Crystals that contain niobium: densities of states near the Fermi level

Calculated densities of states near the Fermi level are tabulated for 20 crystals that contain niobium. Calculations were done with PBEsol in FLEUR. No calculation was needed for the mean atomic mass, which follows directly from the formula.

```
crystal,mean atomic mass (u),DOS within 0.2 eV of the Fermi level (states/eV per atom)
NbCo (WC type),75.92,1.270
ZrNbMo2 (P2/m),94.01,1.069
TiNbCu3 (I4mm),66.28,0.667
NbVSi2 (Immm),50.00,0.621
ScNbGa2 (Pmmm),69.33,0.609
Nb3V2N5 (R-3m),45.06,0.602
TaNbRu2 (P2/m),119.00,0.549
Nb2WMo2 (R-3m),112.31,0.527
Nb3Al5 (Pmmm),51.70,0.517
Ti3Nb2N5 (Immm),39.94,0.433
NbAlSiC (P-3m1),40.00,0.422
Nb2Mo2As3C (P3m1),76.81,0.418
HfNbSnPbO6 (F-43m),69.33,0.408
Hf2NbCN2 (Imm2),81.65,0.308
TiNbAlC (P-3m1),44.94,0.303
TaNbCN (R3m),74.97,0.298
BaNb2PbO6 (P4/mmm),62.63,0.293
Nb4BP2C (P-3m1),57.05,0.264
Ba2ZrNbO6 (Fm-3m),55.48,0.201
Ta2NbN3 (P-62m),82.80,0.126
```

The mean atomic mass and the density of states near the Fermi level appear unrelated here. Similar mean atomic mass does not imply similar density of states near the Fermi level, as shown by NbCo (75.92 u, 1.270 states/eV per atom) and Nb2Mo2As3C (76.81 u, 0.418 states/eV per atom).